For this part of the report, 9 crystals of space group C2/m that contain oxygen were calculated with PBEsol in Quantum ESPRESSO 7.5, and their band gap, volume per atom, density and formation energy are given in the table.

```
crystal    band gap (eV)  volume per atom (Å³)  density (g/cm³)  formation energy (eV/atom)
TaNO                2.22                13.398             8.72                       -2.00
Ba2LaTaO6           3.63                15.844             7.24                       -3.17
Na2IrO3             0.00                11.307             7.01                       -1.23
LiTaO3              4.21                11.888             6.59                       -2.72
InCuO               0.00                16.395             6.56                       -0.44
Zr6Al2CO            0.00                17.255             6.06                       -1.02
V3MoO8              0.00                 9.974             5.23                       -2.33
NbGaO4              3.59                12.456             5.04                       -2.40
ZrMo2O8             2.81                16.222             3.83                       -2.41
```

I found that a higher formation energy usually went together with a smaller band gap. This did not hold for TaNO and V3MoO8. The formation energy of TaNO was higher, -2.00 eV/atom against -2.33 eV/atom, yet its band gap was larger, 2.22 eV against 0.00 eV. For the 3 crystals that contain tantalum, the mean band gap came to 3.35 eV, compared with 1.07 eV for all the others.